Calculations with PBE in Quantum ESPRESSO 7.5 yield the surface energy, mean nearest-neighbour distance and band gap for 8 films with (010) faces that contain antimony. These values make up the table.

| crystal | crystal structure | film | surface energy (J/m²) | mean nearest-neighbour distance (Å) | band gap (eV) |
|---|---|---|---|---|---|
| CoSbS(010) | Pmn2_1 | 9.7 Å | 1.2 | 2.304 | 0.000 |
| In4SbAsP2(010) | Cm | 10.9 Å | 0.4 | 2.614 | 0.716 |
| InSb(010) | Pmmn | 15.2 Å | 0.3 | 2.975 | 0.000 |
| CaSb2(010) | P2_1/m | 8.6 Å | 0.5 | 3.008 | 0.000 |
| BiSb(010) | P2_1/m | 9.0 Å | 0.3 | 2.954 | 0.000 |
| Al2Ni3Sb2(010) | Cm | 9.8 Å | 1.1 | 2.478 | 0.000 |
| Al5SbAs3P(010) | Imm2 | 4.1 Å | 0.5 | 2.413 | 1.367 |
| Sn5Sb(010) | Cm | 6.0 Å | 0.2 | 3.092 | 0.000 |

The surface energy ranges from 0.2 J/m² for Sn5Sb(010) to 1.2 J/m² for CoSbS(010). Crystals with a larger mean nearest-neighbour distance tend to have a lower surface energy. The tendency does not hold for CaSb2(010) and BiSb(010). Although the mean nearest-neighbour distance is larger for CaSb2(010), at 3.008 Å compared with 2.954 Å, its surface energy of 0.5 J/m² is higher than the 0.3 J/m² of BiSb(010).